## Calculated change in volume per atom and maximum gap near the Fermi level of point defects in crystals that contain barium

So far I have finished 7 point defects in crystals that contain barium. The table shows their change in volume per atom and maximum gap near the Fermi level, all calculated with PBEsol in VASP.

```
crystal,crystal structure,defect,change in volume (%),max. gap near the Fermi level (eV)
Ba2TiSnO6,P4mm,8.33% F,4.1,2.0
Ba3Mn2O8,R-3m,"Fe-doped, cell of 26 atoms",0.0,0.5
BaS,rock salt,"Br-doped, cell of 32 atoms",0.2,1.9
Ba3Ti2SnO9,Cmm2,5.56% N,0.8,1.9
BaZnAsF,P4/nmm,25% O,2.2,0.5
Ba3Hf2SnO9,P4/mmm,"Rb-doped, cell of 30 atoms",0.2,2.7
BaHf2SnO6,Pmm2,16.7% F,0.8,1.8
```

The values of maximum gap near the Fermi level do not follow the change in volume per atom in any obvious way. Among the crystals that contain tin, 4 in all, the maximum gap near the Fermi level averages 2.1 eV, against 1.0 eV for the others.